**Net spin moment per atom, degree of spin polarisation near the Fermi level and density of states near the Fermi level of crystals that contain cobalt**

The net spin moment per atom, degree of spin polarisation near the Fermi level and density of states near the Fermi level tabulated here were calculated for 11 crystals that contain cobalt. The calculations used SCAN and were run in VASP. Structural relaxation was carried out separately, with PBEsol, before the present calculations were run. Mean atomic masses are included for reference. They are fixed by the composition and do not come from the calculations.

```
crystal	structure	net moment per atom (μB)	degree of spin polarisation (%)	DOS within 0.2 eV of the Fermi level (states/eV per atom)	mean atomic mass (u)
Fe2CoNi	I-4m2	1.977	60.29	0.66	57.33
FeCo2Ni	P2/m	1.744	61.24	0.70	58.10
MnFeCo3Ni3	P-4m2	1.655	56.62	0.68	57.96
Co7Rh	Amm2	1.631	62.86	0.79	64.43
MnCoSi	P6_3/mmc	1.119	29.05	0.60	47.32
Co2CuRu	Imm2	1.039	49.65	0.75	70.62
CdCo	WC type	0.923	58.50	0.69	85.67
Co2NiCu2Ru3	C222	0.601	13.45	0.87	75.86
Al5Co4Au	Cm	0.378	22.16	0.44	56.76
CoPtMo6	Pm-3	0.310	15.29	0.83	103.71
Ti3Co3SiGe2	P-62m	0.154	13.30	0.61	54.86
```

Taken as a whole, the table suggests that a higher degree of spin polarisation near the Fermi level usually accompanies a larger net spin moment per atom. An exception is Fe2CoNi compared with Co7Rh: although the net spin moment per atom of Fe2CoNi is larger (1.977 μB against 1.631 μB), its degree of spin polarisation near the Fermi level is lower (60.29 % against 62.86 %). In terms of degree of spin polarisation near the Fermi level, Co7Rh (62.86 %) and Ti3Co3SiGe2 (13.30 %) mark the two ends of the range.